# Crystals of two elements, Drude plasma energy, formation energy and volume per atom

For 8 crystals of two elements, we calculated the Drude plasma energy, formation energy and volume per atom with PBEsol, using the unnamed plane-wave code. The results are collected in the following table. No calculation is involved in the mean atomic mass. It is fixed by the formula.

```json
[
  {"crystal": "ZrNi", "structure": "Cmcm", "mean atomic mass (u)": 75, "Drude plasma energy (eV)": 3.71, "formation energy (eV/atom)": -0.4772, "volume per atom (Å³)": 16.2},
  {"crystal": "AuPd3", "structure": "Cu3Au type", "mean atomic mass (u)": 129, "Drude plasma energy (eV)": 6.48, "formation energy (eV/atom)": -0.0517, "volume per atom (Å³)": 15.1},
  {"crystal": "LiGa", "structure": "Fd-3m", "mean atomic mass (u)": 38, "Drude plasma energy (eV)": 2.84, "formation energy (eV/atom)": -0.3429, "volume per atom (Å³)": 14.6},
  {"crystal": "TiW3", "structure": "P4/mmm", "mean atomic mass (u)": 150, "Drude plasma energy (eV)": 7.21, "formation energy (eV/atom)": -0.0515, "volume per atom (Å³)": 15.5},
  {"crystal": "Nb2Mo", "structure": "P-3m1", "mean atomic mass (u)": 94, "Drude plasma energy (eV)": 8.18, "formation energy (eV/atom)": -0.0757, "volume per atom (Å³)": 16.6},
  {"crystal": "IrW", "structure": "P4/mmm", "mean atomic mass (u)": 188, "Drude plasma energy (eV)": 7.38, "formation energy (eV/atom)": -0.2941, "volume per atom (Å³)": 14.7},
  {"crystal": "AuSn", "structure": "Cmcm", "mean atomic mass (u)": 158, "Drude plasma energy (eV)": 8.47, "formation energy (eV/atom)": -0.1815, "volume per atom (Å³)": 21.5},
  {"crystal": "Pd5Mo", "structure": "P-62m", "mean atomic mass (u)": 105, "Drude plasma energy (eV)": 3.11, "formation energy (eV/atom)": -0.0835, "volume per atom (Å³)": 14.5}
]
```

The Drude plasma energy is highest for AuSn (8.47 eV) and lowest for LiGa (2.84 eV). In most cases, the crystal with the higher Drude plasma energy also has the larger volume per atom. IrW and ZrNi go against this tendency. With a Drude plasma energy of 7.38 eV, IrW is above ZrNi (3.71 eV), while the volume per atom of IrW, 14.7 Å³, is smaller than that of ZrNi, 16.2 Å³.